# Values of longitudinal speed of sound, mean nearest-neighbour distance and band gap for crystals that contain magnesium

Each row of the table is one of 12 crystals that contain magnesium. The columns hold longitudinal speed of sound, mean nearest-neighbour distance and band gap, and these were computed in the unnamed code with PBE. The band gaps here come from PBE, and such band gaps are usually smaller than measured ones.

```
crystal,structure,longitudinal speed of sound (km/s),mean nearest-neighbour distance (Å),band gap (eV)
Li4MgHg3,Im-3m,2.7,2.88,0.0
La2MgZn,P4/mmm,3.6,3.34,0.0
MgPd3,Cu3Au type,4.5,2.81,0.0
Mg3ZnSe4,Pm-3m,5.0,2.74,0.0
MgAuSn,half-Heusler,3.6,2.82,0.0
Sr3Mg3N4,P2/m,5.6,2.21,0.0
MgCo2O4,spinel,7.6,1.94,0.9
Mg2Zn3CdO6,C2,5.9,2.01,1.1
MgMnO3,R-3,8.2,1.93,1.5
Mg2SnO4,Pbam,7.0,2.05,2.7
MgGa2O4,spinel,7.2,2.00,3.1
MgSiO3,C2/m,8.3,1.71,4.5
```

The mean nearest-neighbour distance and the longitudinal speed of sound tend to move in opposite directions. A crystal with a larger mean nearest-neighbour distance usually has a lower longitudinal speed of sound. The tendency does not hold everywhere. Take La2MgZn and Li4MgHg3. The mean nearest-neighbour distance of La2MgZn is 3.34 Å and that of Li4MgHg3 is 2.88 Å, so La2MgZn has the larger mean nearest-neighbour distance. Even so, the longitudinal speed of sound of La2MgZn is higher than that of Li4MgHg3, 3.6 km/s compared with 2.7 km/s.

Of the crystals in the table, 6 contain oxygen. These have a mean longitudinal speed of sound of 7.4 km/s. The other crystals have a mean of 4.2 km/s. MgSiO3 has the highest longitudinal speed of sound in the table, 8.3 km/s. At the other end, Li4MgHg3 has the lowest longitudinal speed of sound, 2.7 km/s.